Calculated net spin moment per atom, degree of spin polarisation near the Fermi level and density of states near the Fermi level of crystals that contain germanium

Below are PBE values of net spin moment per atom, degree of spin polarisation near the Fermi level and density of states near the Fermi level for 19 crystals that contain germanium, all calculated with CP2K 2026.2. The structures had been relaxed with PBEsol before these calculations.

```
crystal            net moment per atom (μB)  degree of spin polarisation (%)  DOS within 0.2 eV of the Fermi level (states/eV per atom)
V6AlGe (Pm-3)                          0.02                              0.7                                                       1.74
CoRuSiGe (Pmn2_1)                      0.14                             24.9                                                       0.54
CoRu5Si2Ge (Amm2)                      0.19                             16.4                                                       0.79
Co3MoGe4 (R3)                          0.19                             14.5                                                       0.76
Co2SiGe (P4/mmm)                       0.24                             12.3                                                       0.49
V4GeSnC4 (Imm2)                        0.24                             19.4                                                       0.64
Co3Pd3Si2Ge (P-6)                      0.28                             57.4                                                       0.83
CoWGe (P-62m)                          0.35                             24.9                                                       0.96
VGe3 (Pm-3n)                           0.42                             29.3                                                       0.55
ScCrGe2 (Cmcm)                         0.49                              0.9                                                       0.73
MnAu2GeS4 (I-42m)                      0.61                             23.9                                                       0.11
VRuGe2 (Heusler)                       0.64                              0.7                                                       0.41
Co2NiGe (Heusler)                      0.68                             57.5                                                       1.08
MnFe2CoGe2 (P3m1)                      0.68                             68.3                                                       0.62
YCrGe2 (Cmcm)                          0.71                              5.6                                                       0.57
MnRu2Ge (Heusler)                      0.76                             92.9                                                       0.60
Mn3MoGe4 (R3)                          0.84                             14.3                                                       0.55
LaCrGe2 (Cmcm)                         0.87                             12.0                                                       0.55
Mn3Fe3Ge2 (P-6m2)                      1.31                             19.7                                                       0.75
```

Compared across the table, density of states near the Fermi level and net spin moment per atom follow no evident pattern.